The table below lists formation energy, minimum direct gap and effective electron mass for 11 crystals of space group R3m that contain oxygen. All values were calculated with PBEsol in the unnamed plane-wave code.

<table>
<tr><th>crystal</th><th>formation energy (eV/atom)</th><th>minimum direct gap (eV)</th><th>electron mass (mₑ)</th></tr>
<tr><td>Sn3CO8</td><td>-0.979</td><td>0.5</td><td>0.341</td></tr>
<tr><td>GaInGeO4</td><td>-1.444</td><td>1.7</td><td>0.259</td></tr>
<tr><td>Zn3CdSiSnO8</td><td>-1.631</td><td>1.1</td><td>0.225</td></tr>
<tr><td>InGaZnO4</td><td>-1.704</td><td>1.2</td><td>0.189</td></tr>
<tr><td>YInCdO4</td><td>-2.026</td><td>1.0</td><td>0.199</td></tr>
<tr><td>Ti3CO8</td><td>-2.462</td><td>2.8</td><td>1.205</td></tr>
<tr><td>CsKNb2O6</td><td>-2.489</td><td>2.6</td><td>1.170</td></tr>
<tr><td>BaMgTi2O6</td><td>-2.962</td><td>2.6</td><td>1.472</td></tr>
<tr><td>BaCaTi2O6</td><td>-3.194</td><td>2.3</td><td>0.941</td></tr>
<tr><td>BaSrTi2O6</td><td>-3.235</td><td>2.1</td><td>0.758</td></tr>
<tr><td>BaSrZr2O6</td><td>-3.350</td><td>3.3</td><td>0.578</td></tr>
</table>

The largest minimum direct gap belongs to BaSrZr2O6, with 3.3 eV. The smallest belongs to Sn3CO8, with 0.5 eV. Formation energy and minimum direct gap mostly move in opposite directions. Where the formation energy is higher, the minimum direct gap is usually smaller.

Against this, Ti3CO8 has a higher formation energy than BaSrTi2O6 (-2.462 eV/atom against -3.235 eV/atom). Its minimum direct gap, 2.8 eV, is larger than that of BaSrTi2O6, 2.1 eV. A further case is GaInGeO4 next to YInCdO4. The formation energy is -1.444 eV/atom for GaInGeO4 and -2.026 eV/atom for YInCdO4, which makes it higher for GaInGeO4. The minimum direct gap of GaInGeO4, at 1.7 eV, is still larger than that of YInCdO4, at 1.0 eV. Moving one element down its group, we get BaMgTi2O6 2.6 eV, BaCaTi2O6 2.3 eV, BaSrTi2O6 2.1 eV. The minimum direct gap is lower at each step. Not all of these crystals are known to be makeable. Calculations of this kind cannot settle that. Some exist only on paper.